Crystals of space group I4/mmm: formation energy, product of resistivity and mean free path, volume per atom and c-axis Drude plasma energy

For 10 crystals of space group I4/mmm, we calculated formation energy, product of resistivity and mean free path, volume per atom and c-axis Drude plasma energy with PBE, using VASP 6.6.1. The results are given in the following table.

| crystal | formation energy (eV/atom) | resistivity × mean free path (×10⁻¹⁶ Ω m²) | volume per atom (Å³) | c-axis Drude plasma energy (eV) |
|---|---|---|---|---|
| WSi2 | -0.3371 | 49.1 | 13.68 | 2.96 |
| BaRu2As2 | -0.6895 | 27.4 | 21.70 | 2.34 |
| BaRu2P2 | -0.9595 | 24.2 | 20.06 | 2.57 |
| CsO2 | -0.8192 | 15.5 | 24.40 | 2.22 |
| TlNi2S2 | -0.3303 | 11.6 | 18.71 | 2.29 |
| CuAuSn | -0.1020 | 10.9 | 18.78 | 5.89 |
| HfNi2Si2 | -0.7611 | 9.9 | 13.64 | 6.42 |
| Li2Mg | -0.0460 | 9.2 | 20.01 | 6.61 |
| W4Mo | -0.0029 | 8.2 | 16.09 | 7.23 |
| InSn3 | 0.0375 | 7.8 | 27.87 | 9.68 |

At the upper end of the product of resistivity and mean free path column stands WSi2 with 49.1 ×10⁻¹⁶ Ω m². At the lower end stands InSn3 with 7.8 ×10⁻¹⁶ Ω m². There is a general tendency for the product of resistivity and mean free path to be smaller in crystals whose c-axis Drude plasma energy is higher. Against this trend, WSi2 has a higher c-axis Drude plasma energy than CsO2 (2.96 eV versus 2.22 eV), and still the product of resistivity and mean free path of WSi2 is larger: 49.1 ×10⁻¹⁶ Ω m² against 15.5 ×10⁻¹⁶ Ω m².